## Band gaps across crystals that contain tin

Here we turn to 8 crystals that contain tin. Their band gaps, as calculated with AM05 in ABINIT, are listed in the table that follows. All crystal structures had first been relaxed with r2SCAN, and the calculations were then carried out on those structures. We should add that the mean atomic mass does not come from the calculations, since it is fixed by the chemical formula alone.

| crystal | structure | mean atomic mass (u) | band gap (eV) |
|---|---|---|---|
| Ba2NbSnO6 | Fm-3m | 58.23 | 0.0 |
| Pt3Sn | Cu3Au type | 175.99 | 0.0 |
| GeSn | zinc blende | 95.67 | 0.0 |
| In3Ag2Sn | C2/m | 113.15 | 0.0 |
| ZnSnN2 | R-3m | 53.03 | 0.7 |
| SnC | P6_3mc | 65.36 | 0.9 |
| Ti2SiSnO8 | Imm2 | 30.88 | 1.6 |
| SiGe2SnO8 | Imm2 | 35.00 | 1.8 |

In most cases, a crystal with a larger band gap has a lower mean atomic mass, though this should be read as a tendency rather than a strict rule. The tendency does not hold for SnC and Ba2NbSnO6. With a larger band gap (0.9 eV against 0.0 eV), SnC still has a higher mean atomic mass (65.36 u against 58.23 u). Among the crystals, 3 contain oxygen. Their band gap averages 1.1 eV, and that of the others averages 0.3 eV.